For 18 crystals that contain scandium, the onset of strong absorption and mean nearest-neighbour distance were calculated with r2SCAN in VASP 6.6.1 and are given in the table. The mean atomic mass is not a calculated result but follows from the formula.

```
crystal	structure	mean atomic mass (u)	onset of absorption above 10 per μm (eV)	mean nearest-neighbour distance (Å)
LuScC3N6	Cm	30.91	3.5	1.408
Sc2Ge2O7	C2/m	31.56	5.5	1.809
ScGa3N4	P-43m	38.77	3.9	1.982
ScAl2Ag3O6	C2/m	43.21	3.3	1.983
Sc2AlAg3O6	C2/m	44.71	3.2	2.000
Sc3GaN4	P-43m	32.58	3.6	2.041
ScAgO2	R-3m	46.21	3.3	2.086
Sc2In2N3F3	C2	41.86	3.1	2.090
ScN	zinc blende	29.48	3.0	2.115
Sc2In2P3F3	C2	46.95	1.8	2.265
Sc2In2As3F3	C2	60.13	1.6	2.311
ScCuS2	I-42d	43.16	2.1	2.355
ScCuS2	P-4m2	43.16	2.2	2.358
Sc2CuAgS4	P222_1	48.70	2.3	2.402
ScAgS2	I-42d	54.24	2.8	2.479
ScAg2AsS4	P2/m	57.98	1.6	2.629
ScAg2SbS4	P2/m	63.84	1.6	2.675
ScAg2BiS4	P2/m	74.74	2.1	2.691
```

The onset of strong absorption mostly decreases as the mean nearest-neighbour distance increases. ScAgS2 does not follow this tendency. Compared with Sc2In2P3F3, it has the larger mean nearest-neighbour distance (2.479 Å against 2.265 Å), but the higher onset of strong absorption (2.8 eV against 1.8 eV). For the 4 crystals that contain oxygen, the onset of strong absorption averages 3.8 eV. The remaining crystals average 2.5 eV.